Maximum atomic spin moment, gap between filled and empty levels and defect formation energy of point defects in crystals that contain oxygen from calculation

This table holds calculated values, not measured ones: the maximum atomic spin moment, gap between filled and empty levels and defect formation energy of 14 point defects in crystals that contain oxygen, obtained with r2SCAN in the unnamed plane-wave code.

```
crystal     crystal structure                                             defect  max. spin moment of an atom (μB)  gap between filled and empty levels (eV)  defect formation energy (eV)
Zr2HfTiO8                 I-4                       Ti vacancy, cell of 47 atoms                               0.8                                     0.827                         15.69
SnO2                 P4_2/nmc                   F interstitial, cell of 25 atoms                               0.1                                     0.000                          1.33
Zn2In2CdO6                R3m  Zn-on-In antisite (5-fold site), cell of 44 atoms                               0.7                                     0.465                          1.24
MgZnO2                    R3m                       Zn vacancy, cell of 27 atoms                               0.3                                     0.000                          6.45
LaYNb2O8                   C2                  Nb interstitial, cell of 25 atoms                               0.2                                     0.488                          2.79
Ba3Zr2O7               I4/mmm          O vacancy (site 2 of 3), cell of 23 atoms                               0.0                                     0.000                          6.84
LiHO                        –                 H vacancy, sheet, cell of 23 atoms                               0.8                                     1.975                          2.95
ThSiO4               I4_1/amd                       Th vacancy, cell of 35 atoms                               0.4                                     0.291                         20.15
AlGaO3                    R32                       Ga vacancy, cell of 39 atoms                               0.6                                     0.331                          9.44
K2WO4                    C2/m          K vacancy (site 2 of 2), cell of 27 atoms                               0.1                                     0.000                          5.72
LiAlO2                   R-3m                       Al vacancy, cell of 63 atoms                               0.4                                     0.034                         12.66
GaInCu2O4                C2/m                       Cu vacancy, cell of 31 atoms                               0.2                                     0.000                          1.14
Na2Cu2TeO6               C2/m                       Cu vacancy, cell of 32 atoms                               0.7                                     0.000                          2.52
TiO2                   C222_1                       Ti vacancy, cell of 35 atoms                               0.7                                     0.926                          6.03
```

There is no clear tendency linking the defect formation energies and the gaps between filled and empty levels of these crystals. Of all the crystals here, the Th vacancy in ThSiO4 has the highest defect formation energy (20.15 eV), while the Cu vacancy in GaInCu2O4 has the lowest (1.14 eV).

The defects are neutral, and their energies are for atoms exchanged with the pure elements.